**Crystals with the cubic perovskite structure compared by density, lattice parameter a and band gap**

This table gives calculated density, lattice parameter a and band gap of 12 crystals with the cubic perovskite structure. The calculations were done with MS2 in VASP.

| crystal | density (g/cm³) | a (Å) | band gap (eV) |
|---|---|---|---|
| CsSnCl3 | 3.470 | 5.5536 | 0.839 |
| CsPbCl3 | 4.075 | 5.6661 | 2.219 |
| CsCdBr3 | 4.729 | 5.5429 | 1.194 |
| CsCdF3 | 5.549 | 4.4891 | 3.631 |
| BaTiO3 | 6.080 | 3.9936 | 2.136 |
| SrGeO3 | 6.151 | 3.8308 | 0.257 |
| BaZrO3 | 6.203 | 4.1990 | 3.484 |
| LaAlO3 | 6.609 | 3.7736 | 3.682 |
| NaTaO3 | 6.807 | 3.9463 | 2.453 |
| PbZrO3 | 8.078 | 4.1449 | 2.429 |
| PbTiO3 | 8.343 | 3.9218 | 1.869 |
| HfPbO3 | 10.444 | 4.1007 | 2.477 |

Most crystals with a higher density have a smaller lattice parameter a, with some exceptions. PbZrO3 and SrGeO3 go against this. PbZrO3 has the higher density (8.078 g/cm³ against 6.151 g/cm³), yet its lattice parameter a, 4.1449 Å, is larger than that of SrGeO3, 3.8308 Å.

A mean density of 7.339 g/cm³ holds for the 8 crystals that contain oxygen. The rest average 4.456 g/cm³. HfPbO3 and CsSnCl3 mark the two ends of the range in density, with 10.444 g/cm³ and 3.470 g/cm³.